The table lists the effective hole mass, effective electron mass and density of 9 crystals that contain germanium, calculated with r2SCAN in the unnamed code.

| crystal | hole mass (mₑ) | electron mass (mₑ) | density (g/cm³) |
|---|---|---|---|
| KGeSb (P6_3mc) | 0.288 | 0.085 | 4.02 |
| Mg2GeSnAs2P2 (C2) | 0.283 | 0.144 | 3.78 |
| ZnGePbSe4 (I-4) | 0.926 | 0.653 | 5.26 |
| ZrHf5Ni3Pt3Ge6 (Pmm2) | 0.444 | 0.607 | 11.21 |
| Si9GeSn2 (P31m) | 0.198 | 0.287 | 3.46 |
| Si2GeSnO8 (P2/m) | 1.331 | 0.330 | 5.66 |
| GeSnO4 (Cmmm) | 1.373 | 0.223 | 6.62 |
| K2GeSnSb2 (P3m1) | 0.299 | 0.193 | 4.11 |
| Zr3Ge3N8 (R-3m) | 0.667 | 0.549 | 6.00 |

ZrHf5Ni3Pt3Ge6 has the highest density in the table, 11.21 g/cm³, and Si9GeSn2 the lowest density, 3.46 g/cm³. Effective hole mass and density mostly rise together: a larger effective hole mass usually means a higher density. Si2GeSnO8 and ZrHf5Ni3Pt3Ge6 are an exception. With 1.331 mₑ against 0.444 mₑ, Si2GeSnO8 has the larger effective hole mass, yet its density of 5.66 g/cm³ is lower than the 11.21 g/cm³ of ZrHf5Ni3Pt3Ge6.